Below are the maximum zone-centre phonon frequency without LO shift and effective electron mass of 11 crystals that contain yttrium, obtained from PBEsol calculations in the unnamed code.

```
crystal,structure,"max. phonon at Γ, no LO shift (cm⁻¹)",electron mass (mₑ)
YSc2GaN4,I4/mmm,519.70,0.3
YIn4N5,C2/m,559.77,0.1
Y3In2N5,Immm,570.07,0.1
YBiO4,C2/c,615.14,0.3
La2YScO6,P2_1/c,627.31,1.5
LuYIn2O6,Imm2,633.53,0.4
YSc2Ga2N5,R-3m,638.69,0.4
YMgGaSnN4,Pm,646.07,0.2
LaYAl2O6,R32,751.68,1.3
YTaO4,P4/nbm,788.91,2.8
LuYTa2O8,C2,806.56,1.4
```

Crystals with a higher maximum zone-centre phonon frequency without LO shift tend to have a larger effective electron mass as well. Compared with La2YScO6, YMgGaSnN4 has a higher maximum zone-centre phonon frequency without LO shift (646.07 cm⁻¹ against 627.31 cm⁻¹) but a smaller effective electron mass (0.2 mₑ against 1.5 mₑ), contrary to the trend. Another counterexample concerns Y3In2N5 and YSc2GaN4. Although Y3In2N5 has the higher maximum zone-centre phonon frequency without LO shift of the two (570.07 cm⁻¹ versus 519.70 cm⁻¹), its effective electron mass is smaller (0.1 mₑ versus 0.3 mₑ). Crystals that contain oxygen, 6 in number, average 703.86 cm⁻¹ in maximum zone-centre phonon frequency without LO shift, while the remainder average 586.86 cm⁻¹.